Listed here are 6 crystals that contain lithium together with their density of states near the Fermi level, volume per atom, band gap and density. All values were obtained from r2SCAN calculations carried out in VASP.

```
crystal,DOS within 0.2 eV of the Fermi level (states/eV per atom),volume per atom (Å³),band gap (eV),density (g/cm³)
LiTiO2 (I4_1/amd),0.289,8.62,0.00,4.178
LiCu5 (P6/mmm),0.284,13.48,0.00,6.665
NaLiPd6 (C2/m),1.075,15.04,0.00,9.227
Li3Al2 (R-3m),0.182,16.06,0.00,1.546
LiHf5 (P-62m),1.068,21.37,0.00,11.645
LiAl (Fd-3m),0.134,15.94,0.00,1.767
```

The highest density belongs to LiHf5 (11.645 g/cm³), the lowest to Li3Al2 (1.546 g/cm³). In most cases, a crystal with a higher density of states near the Fermi level than another also has the higher density of the two. The tendency does not hold for LiTiO2 and LiCu5: LiTiO2 has the higher density of states near the Fermi level of the two, 0.289 states/eV per atom against 0.284 states/eV per atom, but its density, 4.178 g/cm³, is lower than that of LiCu5, 6.665 g/cm³.